**Crystals of two elements: minimum direct gaps**

optB88-vdW calculations in VASP supply the minimum direct gaps for the 19 crystals of two elements of this table. The geometries used here had been relaxed with PBEsol. Mean atomic masses come from the chemical formulas, not from the calculations.

| crystal | structure | minimum direct gap (eV) | mean atomic mass (u) |
|---|---|---|---|
| SiO2 | C2/c | 5.935 | 20.03 |
| Si3N4 | P6_3/m | 4.624 | 20.04 |
| SiC | zinc blende | 4.693 | 20.05 |
| SiC | P3m1 | 3.272 | 20.05 |
| TiO2 | P2_1/c | 2.328 | 26.62 |
| GeO2 | P3_121 | 3.465 | 34.88 |
| Si5Ge | C2/m | 0.760 | 35.51 |
| ZrO2 | Pnma | 2.978 | 41.07 |
| ZrO2 | P2_1/c | 3.728 | 41.07 |
| FeSi | P2_13 | 0.181 | 41.97 |
| SnO2 | Pbcn | 1.341 | 50.24 |
| Sn3N4 | P6_3/m | 0.169 | 58.88 |
| IrF3 | R-3c | 1.303 | 62.30 |
| SiGe5 | P3m1 | 0.202 | 65.21 |
| SiGe7 | P-43m | 0.149 | 67.06 |
| HfO2 | P2_1/c | 4.116 | 70.16 |
| CdSe | wurtzite | 0.533 | 95.69 |
| MoSn2 | P6_222 | 0.344 | 111.12 |
| PbSe | rock salt | 0.289 | 143.09 |

Of the crystals listed, SiO2 has the largest minimum direct gap, at 5.935 eV, and SiGe7 the smallest, at 0.149 eV. Where the minimum direct gap is larger, the mean atomic mass is usually lower.

One exception is HfO2. It has a larger minimum direct gap than Si5Ge, 4.116 eV against 0.760 eV, but a higher mean atomic mass, 70.16 u against 35.51 u. With one element replaced by the next in its group, the minimum direct gap grows each time: TiO2 2.328 eV, ZrO2 (P2_1/c) 3.728 eV, HfO2 4.116 eV.